### Crystals that contain molybdenum: formation energy and basal-plane Drude plasma energy

The table below gives the formation energy and basal-plane Drude plasma energy of 8 crystals that contain molybdenum, as calculated with PBE in VASP. The mean atomic mass given in the table is determined by the composition alone and does not derive from the calculations.

```
crystal    structure  formation energy (eV/atom)  mean atomic mass (u)  basal-plane Drude plasma energy (eV)
Au5Mo          P-3m1                       0.282                   180                                  2.35
ZrNiMoSi2      I-4m2                      -0.486                    60                                  2.53
AlMoN2          P3m1                      -0.630                    38                                  3.50
TiWMoC2          R3m                      -0.253                    70                                  3.58
GaMo2       P6_3/mmc                       0.109                    87                                  4.66
HfWMoC2          R3m                      -0.227                    96                                  4.68
VMo2N3           R32                      -0.645                    47                                  5.60
W4Mo            I4/m                      -0.003                   166                                  7.26
```

No clear relation between the basal-plane Drude plasma energy and the formation energy can be discerned in this table.